**The Young's modulus and longitudinal speed of sound of crystals that contain lithium**

The 10 crystals that contain lithium in the table below are compared by their Young's modulus and longitudinal speed of sound. Every entry is a calculated value, obtained with PBEsol as implemented in the unnamed code.

```
crystal        structure  Young's modulus (GPa)  longitudinal speed of sound (km/s)
Li2In4Bi2Se3S         C2                  35.09                                3.01
Ba2SrCaLi4Bi4       C2/m                  58.92                                3.29
LiBiPCl           Pmn2_1                  46.73                                3.29
LiAu8             I4/mmm                  77.74                                3.29
Li2YSbTe2Se2        P2/m                  57.53                                3.62
Li2PtO2             Immm                 119.87                                4.56
LiSc2Co          Heusler                  75.22                                5.42
LiCo2Sn          Heusler                 185.94                                5.45
Li2CrO4             Cmcm                  69.06                                5.59
Li2TaNbO6           P4/m                 253.05                                7.19
```

There is a general tendency for the Young's modulus to be higher where the longitudinal speed of sound is higher. The tendency does not hold everywhere. For Li2CrO4, the longitudinal speed of sound is 5.59 km/s, above the 4.56 km/s of Li2PtO2, but the Young's modulus of Li2CrO4, 69.06 GPa, is lower than that of Li2PtO2, 119.87 GPa.

Also at odds with the trend are Li2YSbTe2Se2 and LiAu8. The longitudinal speed of sound of Li2YSbTe2Se2, 3.62 km/s, is higher than that of LiAu8, 3.29 km/s, whereas the Young's modulus of Li2YSbTe2Se2, 57.53 GPa, is lower than the 77.74 GPa found for LiAu8. A mean longitudinal speed of sound of 5.78 km/s is found for the 3 entries that contain oxygen, compared with 3.91 km/s for the rest. The longitudinal speed of sound ranges from 3.01 km/s for Li2In4Bi2Se3S to 7.19 km/s for Li2TaNbO6. Although their longitudinal speeds of sound are almost equal (5.42 km/s for LiSc2Co, 5.45 km/s for LiCo2Sn), the two differ markedly in Young's modulus, at 75.22 GPa and 185.94 GPa.